Below are 6 crystals that contain selenium with their volume per atom, density and band gap. All values are calculated, with r2SCAN+rVV10 in the unnamed plane-wave code.

\begin{tabular}{lrrrr}
\hline
crystal & structure & volume per atom (Å³) & density (g/cm³) & band gap (eV) \\
\hline
MgSe & rock salt & 20.29 & 4.22 & 2.48 \\
VSe2 & CdI2 type & 20.52 & 5.63 & 0.00 \\
ZnSe2 & Pa-3 & 20.57 & 6.01 & 1.16 \\
MgSe2 & Pa-3 & 22.29 & 4.53 & 2.07 \\
SnSe & GeS type & 27.20 & 6.03 & 0.89 \\
PbSe & rock salt & 28.95 & 8.21 & 0.56 \\
\hline
\end{tabular}

Crystals with a larger band gap mostly have a lower density. I note SnSe and VSe2 as one departure from the rule. The band gap of SnSe (0.89 eV) is larger than that of VSe2 (0.00 eV), and still its density, 6.03 g/cm³, is higher than 5.63 g/cm³. The band gap of MgSe, 2.48 eV, is the largest in the table, and that of VSe2, 0.00 eV, is the smallest.